Calculated values of the band gap and formation energy are reported for 18 crystals that contain oxygen. GPAW 26.7.0 was used throughout, with PBEsol as the method. Unlike the other columns, the mean atomic mass is determined by the composition alone and was not calculated.

```
crystal	structure	mean atomic mass (u)	band gap (eV)	formation energy (eV/atom)
CdCu2SnO4	Imm2	52.78	0.00	-0.690
InAuO2	R-3m	85.95	0.00	-0.991
NbCrTe2O10	P4	40.01	0.00	-1.500
BaPbO3	cubic perovskite	78.51	0.00	-1.760
SiPbO3	cubic perovskite	56.66	1.50	-1.884
WSiO4	Pnna	45.99	0.00	-1.914
TaFeO4	P2/c	50.13	0.31	-2.154
ScTaSn2O6	Fm-3m	55.93	1.77	-2.292
TiAl2BiO6	R3	40.68	0.00	-2.448
HfTi2GeO8	I-4m2	39.57	1.67	-2.574
Sr2TaBiO6	C2/m	66.12	2.25	-2.591
SrTiAl2O6	P4/mmm	28.54	0.40	-2.672
La2Ti2SO5	P4/mmm	48.56	0.00	-2.968
Zr2TiNbO8	C2/m	37.60	0.00	-3.130
Zr3SiO8	Cmmm	35.81	2.51	-3.191
Zr2HfSiO8	C2/m	43.08	2.56	-3.198
HfTiO4	I4_1/a	48.39	3.25	-3.318
ZrHf2TiO8	P-4m2	52.01	2.32	-3.358
```

The 4 crystals that contain hafnium have a mean band gap of 2.45 eV, compared with 0.62 eV for the others. In most cases, the formation energy is lower where the band gap is larger. An exception is found for SiPbO3 and La2Ti2SO5. The band gap of SiPbO3 is larger (1.50 eV against 0.00 eV), yet its formation energy is higher (−1.884 eV/atom against −2.968 eV/atom). A further exception is found for ScTaSn2O6 and Zr2TiNbO8. Although the band gap of ScTaSn2O6 is larger (1.77 eV against 0.00 eV), its formation energy is higher (−2.292 eV/atom against −3.130 eV/atom).

Measured band gaps are, as a rule, larger than those calculated with PBEsol.